Results for crystals that contain yttrium: effective hole mass and minimum direct gap

The values below are effective hole mass and minimum direct gap of 7 crystals that contain yttrium, computed with vdW-DF as implemented in SIESTA 5.4.2. Before these calculations, all structures had been relaxed with PBE. Values of mean atomic mass follow from each formula and are not outputs of the calculations.

```
crystal            hole mass (mₑ)  mean atomic mass (u)  minimum direct gap (eV)
Y4MgZnSe8 (F-43m)             0.4                    77                     0.86
YScBi2O6 (P3m1)               0.6                    65                     2.05
La2YScO6 (P3m1)               2.9                    51                     3.66
YSc2InN4 (I-4m2)              0.3                    44                     0.89
YNbO4 (P2_1/c)                4.6                    41                     2.12
Y3Sc2AlN6 (P2/m)              0.4                    39                     0.37
YSc2AlN4 (I4/mmm)             0.4                    33                     0.50
```

The effective hole mass generally follows the minimum direct gap: a larger minimum direct gap mostly comes with a larger effective hole mass. Against this tendency, YSc2InN4 combines a larger minimum direct gap than Y3Sc2AlN6 (0.89 eV against 0.37 eV) with an effective hole mass that is smaller (0.3 mₑ against 0.4 mₑ).

The mean effective hole mass is 2.7 mₑ among the 3 crystals that contain oxygen and 0.4 mₑ among the others. Of all entries, YNbO4 has the largest effective hole mass, 4.6 mₑ, and YSc2InN4 the smallest, 0.3 mₑ.

The results say nothing about whether all of these crystals can be made, and some of them exist only on paper.